For 12 crystals that contain gallium, the estimated Vickers hardness, transverse speed of sound, Poisson's ratio and elastic constant C44 were calculated with PET-OMAD-S, using UPET 0.3.1, and are listed below.

```
crystal            estimated Vickers hardness (GPa)  transverse speed of sound (km/s)  Poisson's ratio  C44 (GPa)
Ga3InN4 (P-43m)                                  12                              3.60           0.2859        114
AlGaIn2N4 (P-42m)                                11                              3.53           0.2935        103
GaInN2 (P-4m2)                                   11                              3.26           0.3001         95
Ga4SbN3 (P-43m)                                   9                              3.07           0.2882         72
Ga3InB2P6 (P-4m2)                                 8                              3.61           0.2658         61
Ga3InP4 (I-42m)                                   6                              2.98           0.2793         50
Ga3As2P (P3m1)                                    6                              2.79           0.2628         34
GaInP2 (P3m1)                                     5                              2.77           0.2865         30
Ga2In3AsP4 (R3m)                                  5                              2.61           0.2896         29
GaIn3As2P2 (R3m)                                  4                              2.38           0.2951         25
Ga5InAs5N (P3m1)                                  3                              1.98           0.3578         30
GaIn4Sb5 (I-4m2)                                  3                              1.87           0.2947         27
```

Splitting the table gives 5 crystals that contain nitrogen, with a mean estimated Vickers hardness of 9 GPa. The other crystals average 5 GPa. Ordering the crystals by elastic constant C44 shows that the estimated Vickers hardness is generally higher where the elastic constant C44 is higher. Ga5InAs5N and Ga2In3AsP4 depart from this tendency. The elastic constant C44 of Ga5InAs5N is higher (30 GPa against 29 GPa), but its estimated Vickers hardness is lower (3 GPa against 5 GPa).